Crystals of space group I4_1md: formation energy and density

This table lists the formation energy and density of 10 crystals of space group I4_1md. All values were calculated with PET-OMat-S in UPET.

| crystal | formation energy (eV/atom) | density (g/cm³) |
|---|---|---|
| TiMoSi | 0.171 | 5.821 |
| B2TeS2 | −0.133 | 4.154 |
| LaInPb | −0.368 | 7.872 |
| LaAlPb | −0.390 | 7.261 |
| TiMoC | −0.423 | 6.668 |
| TaAs | −0.525 | 12.044 |
| VMnN | −0.574 | 6.271 |
| CeAlGe | −0.600 | 5.961 |
| LaAlSi | −0.670 | 4.682 |
| LaNiSi | −0.723 | 6.131 |

We see no clear connection between the formation energy and the density of these crystals. The highest density here is that of TaAs, 12.044 g/cm³, and the lowest is that of B2TeS2, 4.154 g/cm³.